Values: outward shift of the neighbours and maximum shift of a host atom of 19 point defects in crystals that contain bismuth, obtained from r2SCAN calculations run in VASP.

| crystal | crystal structure | defect | mean outward shift of neighbours (Å) | max. shift of a host atom (Å) |
|---|---|---|---|---|
| ZrCoBi | half-Heusler | Bi-on-Co antisite, cell of 24 atoms | 0.32 | 0.32 |
| PtBiTe | P2_13 | Bi-on-Pt antisite, cell of 24 atoms | 0.25 | 0.26 |
| Ru2Bi2O7 | Fd-3m | Bi-on-Ru antisite, cell of 44 atoms | 0.24 | 0.31 |
| KZnBi | P4/nmm | Bi-on-Zn antisite, cell of 24 atoms | 0.20 | 0.21 |
| BiAs | R3m | Bi-on-As antisite, cell of 32 atoms | 0.17 | 0.17 |
| YPtBi | half-Heusler | Bi vacancy, cell of 23 atoms | 0.10 | 0.10 |
| Au2Bi | cubic Laves | Bi-on-Au antisite, cell of 24 atoms | 0.08 | 0.21 |
| La4BiSb3 | Pm-3m | Bi-on-Sb antisite, cell of 32 atoms | 0.02 | 0.02 |
| NaBiF6 | Fm-3m | Na vacancy, cell of 31 atoms | 0.01 | 0.01 |
| Sc2Ni2BiSb | R3m | Ni-on-Sc antisite (10-fold site), cell of 24 atoms | -0.02 | 0.11 |
| KBi2 | cubic Laves | K vacancy, cell of 23 atoms | -0.02 | 0.23 |
| BiSb3Te3S3 | – | S-on-Te antisite (site 1 of 3), sheet, cell of 20 atoms | -0.05 | 0.11 |
| NaTi2BiO6 | R3 | Bi-on-Na antisite, cell of 40 atoms | -0.06 | 0.12 |
| YPdBi | half-Heusler | Y-on-Bi antisite, cell of 24 atoms | -0.09 | 0.09 |
| Na3Bi | P6_3/mmc | Na vacancy (11-fold site), cell of 23 atoms | -0.11 | 0.34 |
| Bi2TeO2 | I4/mmm | Te-on-Bi antisite, cell of 25 atoms | -0.13 | 0.17 |
| ScGeBiTe4 | – | Ge-on-Te antisite (next to 3 Bi and 3 Ge), sheet, cell of 28 atoms | -0.23 | 0.34 |
| BiSb7 | R3m | Sb vacancy (site 1 of 3), cell of 31 atoms | -0.34 | 0.58 |
| BiSI | Pnma | Bi vacancy, cell of 23 atoms | -0.99 | 2.28 |

No clear link between outward shift of the neighbours and maximum shift of a host atom appears in these values. The maximum shift of a host atom ranges from 0.01 Å for the Na vacancy in NaBiF6 to 2.28 Å for the Bi vacancy in BiSI.